**Crystals that contain silver: elastic constant C33, elastic constant C12 and band gap**

This entry collects elastic constant C33, elastic constant C12 and band gap of 6 crystals that contain silver. We calculated everything with r2SCAN+rVV10, using the unnamed code. The mean atomic mass is not a calculated result. It follows directly from the formula.

| crystal | structure | C33 (GPa) | mean atomic mass (u) | C12 (GPa) | band gap (eV) |
|---|---|---|---|---|---|
| InAgO2 | R-3m | 336.4 | 63.7 | 78.4 | 0.7 |
| Cu3AgO2 | R-3m | 113.2 | 55.1 | 73.3 | 0.9 |
| AgAu3O2 | R-3m | 109.3 | 121.8 | 73.1 | 1.1 |
| InAgSe2 | I-42d | 62.2 | 95.2 | 49.6 | 0.4 |
| NaAgSe | P4/nmm | 71.8 | 69.9 | 20.9 | 0.5 |
| CsAgO | I4/mmm | 55.2 | 85.6 | 18.8 | 1.8 |

The elastic constant C12 of InAgO2 is highest in the table at 78.4 GPa, while that of CsAgO is lowest at 18.8 GPa. There is a general tendency for a higher elastic constant C12 to come with a higher elastic constant C33. Not every pair follows it. For InAgSe2 the elastic constant C12 is 49.6 GPa and for NaAgSe it is 20.9 GPa, but the elastic constant C33 of InAgSe2 (62.2 GPa) is lower than that of NaAgSe (71.8 GPa).